**Electron affinity, surface energy and band gap of films with (11-20) faces that contain selenium from calculation**

Below are 10 films with (11-20) faces that contain selenium. For each one, GPAW 26.7.0 calculations at the r2SCAN level give the electron affinity, surface energy and band gap shown.

| crystal | crystal structure | film | electron affinity (eV) | surface energy (J/m²) | band gap (eV) |
|---|---|---|---|---|---|
| MgBeSe2(11-20) | P3m1 | 7.8 Å | 2.52 | 0.33 | 3.727 |
| MgSe(11-20) | wurtzite | 4.2 Å | 2.95 | 0.45 | 3.725 |
| Ca2TeSe(11-20) | R3m | 7.1 Å | 2.39 | 0.43 | 2.677 |
| Zn2BeSeS2(11-20) | P3m1 | 5.6 Å | 3.59 | 0.46 | 2.651 |
| MgCd2Te2Se(11-20) | P3m1 | 8.9 Å | 3.59 | 0.30 | 2.204 |
| CdHgSeS(11-20) | R3m | 4.2 Å | 4.01 | 0.25 | 1.843 |
| Tl3AsSe3(11-20) | R3m | 9.8 Å | 3.36 | 0.24 | 1.478 |
| Pb3Se2S(11-20) | P-3m1 | 8.5 Å | 3.34 | 0.29 | 1.438 |
| Ge2SnTe2Se(11-20) | P3m1 | 8.4 Å | 4.06 | 0.26 | 0.934 |
| Sn3Te2Se(11-20) | P-3m1 | 8.7 Å | 3.86 | 0.21 | 0.834 |

Ge2SnTe2Se(11-20) has the largest electron affinity in the table, 4.06 eV, and Ca2TeSe(11-20) has the smallest, 2.39 eV. Sort the table by band gap, and the electron affinity mostly decreases along it. Zn2BeSeS2(11-20) and Pb3Se2S(11-20) go against the tendency. The band gap of Zn2BeSeS2(11-20) is larger (2.651 eV, compared with 1.438 eV), and still its electron affinity is larger: 3.59 eV compared with 3.34 eV.